We calculated the maximum shift of a host atom and outward shift of the neighbours for 7 point defects in crystals that contain tin and collected the results in the table below. The method was PBE, and the program was GPAW 26.7.0.

\begin{tabular}{lrrrr}
\hline
crystal & crystal structure & defect & max. shift of a host atom (Å) & mean outward shift of neighbours (Å) \\
\hline
SnC & P6\_3mc & C vacancy (site 2 of 2), cell of 31 atoms & 0.1 & -0.04 \\
SiGeSn2 & R3m & Ge-on-Sn antisite (next to 1 Ge and 3 Sn), cell of 28 atoms & 0.1 & -0.13 \\
AgSn2 & fluorite & Ag vacancy, cell of 23 atoms & 0.2 & -0.16 \\
SiSn3 & P-4m2 & Si-on-Sn antisite (next to 4 Sn), cell of 32 atoms & 0.2 & -0.17 \\
Ge3Sn & P6\_3mc & Sn vacancy, cell of 31 atoms & 0.5 & -0.33 \\
Si3Ge7Sn2 & P3m1 & Sn vacancy (next to 4 Ge), cell of 35 atoms & 0.6 & -0.49 \\
Si5Ge8Sn3 & Cm & Ge vacancy (site 5 of 8), cell of 31 atoms & 2.1 & -0.52 \\
\hline
\end{tabular}

The maximum shift of a host atom and the outward shift of the neighbours tended to move in opposite directions. Crystals whose maximum shift of a host atom was larger mostly had an outward shift of the neighbours that was smaller.